Crystals that contain tellurium compared by maximum atomic spin moment and degree of spin polarisation near the Fermi level

The values of maximum atomic spin moment and degree of spin polarisation near the Fermi level in this table are calculated, not measured. They come from PBEsol runs in VASP for 6 crystals that contain tellurium. Before these calculations, each structure had been relaxed with PBE. Unlike the other columns, the mean atomic mass follows directly from the formula.

| crystal | structure | max. spin moment of an atom (μB) | degree of spin polarisation (%) | mean atomic mass (u) |
|---|---|---|---|---|
| VTeO | Cmmm | 1.801 | 75.4 | 65 |
| NaLiMn2Te4 | Pm | 4.034 | 54.8 | 81 |
| TiCrTe2 | P-3m1 | 3.598 | 0.1 | 89 |
| CrNiTe2 | P-3m1 | 3.042 | 29.0 | 91 |
| Cr3Te4 | C2/m | 3.462 | 87.0 | 95 |
| Cr2Te3 | R-3 | 3.149 | 82.3 | 97 |

Of all entries, NaLiMn2Te4 shows the largest maximum atomic spin moment (4.034 μB). The smallest maximum atomic spin moment belongs to VTeO (1.801 μB). The degree of spin polarisation near the Fermi level and the maximum atomic spin moment show no clear relation in this table.